The table below lists 18 point defects in crystals that contain antimony with their change in volume per atom and substitution energy, all calculated with MACE-MPA-0 in MACE 0.3.16.

```
crystal	crystal structure	defect	change in volume (%)	substitution energy (eV)
Cu3SbSe4	I-42m	Si-doped, cell of 32 atoms	-2.7	-0.80
InSb	zinc blende	Pt-doped, cell of 32 atoms	-2.2	-0.01
GaSb	zinc blende	S-doped, cell of 32 atoms	-1.6	-0.26
Al2In4Sb3As3	P3m1	Si-doped, cell of 36 atoms	-1.5	0.86
Ag6SnSb	Pmm2	Zn-doped, cell of 32 atoms	-1.4	0.13
La2AgAuSb4	P-4m2	Cu-doped, cell of 32 atoms	-0.7	0.18
ThSbTe	P4/nmm	Y-doped, cell of 24 atoms	-0.4	-0.20
LaSb	rock salt	Ca-doped, cell of 32 atoms	-0.2	1.07
Al2GaInSb4	Cm	Zn-doped, cell of 32 atoms	0.0	0.13
Ga4Sb3As	R3m	S-doped, cell of 32 atoms	0.1	-0.01
Ga2SbAs	P-4m2	Te-doped, cell of 32 atoms	0.2	-0.24
Nb3Sb	P4_2/mmc	Zr-doped, −2.4% biaxial strain in the (001) plane, cell of 32 atoms	0.4	0.13
Al4SbP3	R3m	Zn-doped, cell of 32 atoms	0.5	0.52
GaIn2Sb2As	P3m1	Te-doped, cell of 24 atoms	0.5	-0.26
Al4SbAs3	R3m	Te-doped, cell of 32 atoms	1.2	0.37
Ag3SbS3	R3c	Mg-doped, cell of 28 atoms	1.4	-1.31
Al3GaSbAs2P	Pm	Cd-doped, cell of 32 atoms	1.4	0.84
ZnNiSb	half-Heusler	Ag-doped, cell of 24 atoms	3.1	1.02
```

For the change in volume per atom, the range runs from −2.7 % for Si-doped Cu3SbSe4 up to 3.1 % for Ag-doped ZnNiSb. The substitution energy does not follow the change in volume per atom in any obvious way here.